The table lists the mean nearest-neighbour distance and Young's modulus of 7 crystals of space group R3m. The values were calculated with LDA in SIESTA 5.4.2.

```
crystal   mean nearest-neighbour distance (Å)  Young's modulus (GPa)
AlInO3                                  1.923                    242
Sc2Te2Se                                2.747                     58
SiPbBiSb                                2.718                     40
ZnSnAs2                                 2.492                     72
Nb3ReS8                                 2.405                    108
Al2SbAs                                 2.503                     89
MgHgS2                                  2.460                     42
```

The mean nearest-neighbour distance ranges from 1.923 Å for AlInO3 to 2.747 Å for Sc2Te2Se. Crystals with a higher Young's modulus mostly have a smaller mean nearest-neighbour distance. Compare Al2SbAs and MgHgS2. The Young's modulus is 89 GPa for Al2SbAs and 42 GPa for MgHgS2. The mean nearest-neighbour distance is 2.503 Å for Al2SbAs and 2.460 Å for MgHgS2. So Al2SbAs has the higher Young's modulus but the larger mean nearest-neighbour distance.